### Notes on effective hole mass, minimum direct gap and effective electron mass in crystals of two elements

Calculated effective hole mass, minimum direct gap and effective electron mass for 14 crystals of two elements (PBE, VASP 6.6.1). Before these runs the structures were relaxed with a different method, PBEsol. The column of mean atomic mass was worked out from the formulae, not calculated.

| crystal | structure | mean atomic mass (u) | hole mass (mₑ) | minimum direct gap (eV) | electron mass (mₑ) |
|---|---|---|---|---|---|
| Si3Ge7 | R3m | 59.27 | 0.1 | 0.36 | 0.043 |
| ZnTe | P6_3mc | 96.49 | 0.2 | 1.37 | 0.093 |
| GaN | wurtzite | 41.87 | 0.4 | 1.94 | 0.172 |
| Si7Ge | R3m | 33.65 | 0.2 | 1.32 | 0.271 |
| Si4Ge | R3m | 36.99 | 0.2 | 1.29 | 0.273 |
| AlN | wurtzite | 20.49 | 0.7 | 4.19 | 0.300 |
| CdF2 | P3_121 | 50.14 | 1.8 | 2.25 | 0.355 |
| RuAs4 | P-1 | 80.15 | 0.5 | 0.69 | 0.403 |
| Si3N4 | P6_3/m | 20.04 | 1.0 | 4.51 | 0.502 |
| SiO2 | P4_32_12 | 20.03 | 1.8 | 5.61 | 0.540 |
| BaF2 | Pnma | 58.44 | 2.3 | 7.15 | 0.780 |
| PbF2 | Pnma | 81.73 | 1.8 | 4.56 | 0.882 |
| HfO2 | Pca2_1 | 70.16 | 1.9 | 4.58 | 1.924 |
| Rh2O3 | R-3c | 50.76 | 2.3 | 0.87 | 2.739 |

Rh2O3 has the largest effective electron mass, at 2.739 mₑ. Si3Ge7 has the smallest, at 0.043 mₑ. The effective electron mass broadly follows the effective hole mass: a larger effective hole mass usually comes with a larger effective electron mass. GaN goes against this: its effective hole mass is larger than that of Si4Ge (0.4 mₑ against 0.2 mₑ), yet its effective electron mass of 0.172 mₑ is smaller than the 0.273 mₑ of Si4Ge. A further case: effective hole mass is 1.8 mₑ for CdF2 and 1.0 mₑ for Si3N4, so CdF2 has the larger effective hole mass. Even so, the effective electron mass of CdF2 (0.355 mₑ) is smaller than that of Si3N4 (0.502 mₑ). For the 3 entries that contain oxygen, the mean effective electron mass comes to 1.734 mₑ, against 0.370 mₑ for the others.